We calculated the electron affinity and surface energy of 10 films that contain phosphorus using r2SCAN+rVV10 as implemented in the unnamed code. The table below collects the values.

| crystal | crystal structure | film | electron affinity (eV) | surface energy (J/m²) |
|---|---|---|---|---|
| BP(110) | zinc blende | 16.1 Å | 5.105 | 2.329 |
| CoP2(010) | P2_1/c | 5.5 Å | 4.942 | 1.906 |
| HgP4(010) | P2_1/c | 7.8 Å | 4.457 | 0.884 |
| GaP(110) | zinc blende | 15.6 Å | 4.221 | 1.058 |
| In6SbAs2P3(10-10) | P31m | 12.8 Å | 3.987 | 0.646 |
| Al3GaP2N2(11-20) | P3m1 | 5.2 Å | 3.975 | 0.971 |
| AlP(10-10) | wurtzite | 13.4 Å | 3.864 | 1.039 |
| Li3PS4(100) | I-42m | 8.3 Å | 3.559 | 0.646 |
| LaZnPO(100) | P4/nmm | 10.0 Å | 2.835 | 1.185 |
| YPO4(110) | I4_1/amd | 12.2 Å | 2.225 | 1.244 |

At one end of the range was BP(110), with an electron affinity of 5.105 eV. At the other was YPO4(110), with 2.225 eV. In this table, the electron affinity and the surface energy showed no clear relation to each other.